This table gives 8 crystals that contain phosphorus and their maximum zone-centre phonon frequency without LO shift, density and formation energy. All values come from PBE+D3(BJ) calculations run in the unnamed code.

```
crystal            max. phonon at Γ, no LO shift (cm⁻¹)  density (g/cm³)  formation energy (eV/atom)
Al2PBrCl2 (P2/m)                                    539            2.477                      -1.075
Sc2PBrCl2 (P2/m)                                    429            2.755                      -1.558
AgBiPI (R3m)                                        249            7.571                      -0.134
NbPF (P-6m2)                                        449            5.112                      -0.984
MgCdPI (P3m1)                                       399            4.009                      -0.486
MoPI (P6_3mc)                                       392            7.062                      -0.147
SrPbPI (Pmm2)                                       273            4.353                      -0.687
ReMoP2Cl2 (P-6m2)                                   338            6.973                       0.170
```

The lowest maximum zone-centre phonon frequency without LO shift is found for AgBiPI, with 249 cm⁻¹. The highest is found for Al2PBrCl2, with 539 cm⁻¹. The table shows a tendency. The higher the formation energy, the lower the maximum zone-centre phonon frequency without LO shift, in most cases. MoPI and SrPbPI are an exception. MoPI has the higher formation energy (-0.147 eV/atom against -0.687 eV/atom). Yet its maximum zone-centre phonon frequency without LO shift is higher, at 392 cm⁻¹ against 273 cm⁻¹.

Not every crystal listed here is known to be possible to make. Calculations of this kind cannot decide this, and some of the crystals exist only on paper.